## Films with (11-20) faces and their surface energy and mean nearest-neighbour distance

For 8 films with (11-20) faces, we compute the surface energy and mean nearest-neighbour distance with PET-OMAD-S, using UPET 0.3.1, and collect the results in the table below.

\begin{tabular}{lrrrr}
\hline
crystal & crystal structure & film & surface energy (J/m²) & mean nearest-neighbour distance (Å) \\
\hline
Li5In4(11-20) & P-3m1 & 7.1 Å & 0.6 & 2.8417 \\
SrPbCl4(11-20) & R-3m & 10.0 Å & 0.2 & 2.8240 \\
Pb2SeS(11-20) & R-3m & 8.6 Å & 0.3 & 2.7672 \\
ZnCdTe2(11-20) & P3m1 & 6.8 Å & 0.2 & 2.6365 \\
AlCu(11-20) & WC type & 8.3 Å & 1.3 & 2.4666 \\
SiGe2Pb(11-20) & R3m & 4.2 Å & 0.7 & 2.4573 \\
Si3Ge4C(11-20) & P3m1 & 9.5 Å & 0.9 & 2.2168 \\
BN(11-20) & wurtzite & 3.8 Å & 2.7 & 1.4583 \\
\hline
\end{tabular}

Crystals with a higher surface energy tend to have a smaller mean nearest-neighbour distance. Compared with ZnCdTe2(11-20), Li5In4(11-20) goes against the trend. It has a higher surface energy, 0.6 J/m² instead of 0.2 J/m², and still its mean nearest-neighbour distance of 2.8417 Å is larger than the 2.6365 Å of ZnCdTe2(11-20). If we split the table, the 3 crystals that contain lead reach a mean surface energy of 0.4 J/m², and the rest reach 1.1 J/m².